Calculated values of the effective electron mass and formation energy for 11 crystals that contain selenium are collected in the table. The calculations used r2SCAN+D3(BJ) in the unnamed code.

| crystal | electron mass (mₑ) | formation energy (eV/atom) |
|---|---|---|
| In2Cu2SeS3 (C2) | 0.07 | -0.649 |
| Hf4PtSe8S2 (P3m1) | 0.52 | -1.394 |
| Ga8Se5S3 (P3m1) | 0.23 | -0.730 |
| Cd2AsPSe6 (R3) | 0.22 | -0.357 |
| Mo3TeSeS4 (Cm) | 0.64 | -0.876 |
| HfSn2SeS5 (P3m1) | 0.51 | -0.996 |
| ThSe3 (P2_1/m) | 0.44 | -1.585 |
| Nb2SeS3Br4 (Cm) | 1.21 | -1.117 |
| Cd4Te2SeS (P3m1) | 0.10 | -0.624 |
| Mg2AsPSe6 (R3) | 0.60 | -0.673 |
| Ag2SnSeS2 (Cmc2_1) | 0.09 | -0.326 |

In most cases, a crystal with a larger effective electron mass has a lower formation energy. Against this tendency, Mo3TeSeS4 has a larger effective electron mass than ThSe3 (0.64 mₑ against 0.44 mₑ) and still a higher formation energy (-0.876 eV/atom against -1.585 eV/atom).

Another case to look at is Cd2AsPSe6 compared with In2Cu2SeS3. Although Cd2AsPSe6 has the larger effective electron mass of the two, at 0.22 mₑ against 0.07 mₑ, its formation energy is higher: -0.357 eV/atom for Cd2AsPSe6, -0.649 eV/atom for In2Cu2SeS3. For the formation energy, the extremes are Ag2SnSeS2 at -0.326 eV/atom and ThSe3 at -1.585 eV/atom.